### Table of change in volume per atom and distance to the site's neighbours for hafnium-doped crystals

This table gives calculated change in volume per atom and distance to the site's neighbours for 10 hafnium-doped crystals. The method is PBE, and the program is VASP.

```
crystal    crystal structure                      defect  change in volume (%)  mean distance to neighbours (Å)
BaTiO3                   R3m  Hf-doped, cell of 35 atoms                   1.1                            2.046
ZrNbO4                 P-4m2  Hf-doped, cell of 24 atoms                  -0.3                            2.055
YF3                ReO3 type  Hf-doped, cell of 32 atoms                  -1.5                            2.091
Ba2ZrSnO6             P4/mmm  Hf-doped, cell of 40 atoms                  -0.3                            2.097
Sc2Si2O7                C2/m  Hf-doped, cell of 33 atoms                   1.2                            2.102
TaNbN2                    Cm  Hf-doped, cell of 24 atoms                   0.7                            2.264
ZrNbC2                P4/mmm  Hf-doped, cell of 32 atoms                  -0.2                            2.280
TaNb3P4                   Cm  Hf-doped, cell of 24 atoms                   1.1                            2.585
CaY2Se4               spinel  Hf-doped, cell of 28 atoms                  -1.8                            2.725
Ti7NbSi8                Pmmm  Hf-doped, cell of 32 atoms                   1.4                            2.839
```

The distance to the site's neighbours ranges from 2.046 Å for Hf-doped BaTiO3 to 2.839 Å for Hf-doped Ti7NbSi8. For these crystals, the distance to the site's neighbours and the change in volume per atom appear unrelated. Hf-doped Ba2ZrSnO6 and Hf-doped Sc2Si2O7 have nearly the same distance to the site's neighbours, 2.097 Å and 2.102 Å, but clearly different changes in volume per atom: -0.3 % and 1.2 %.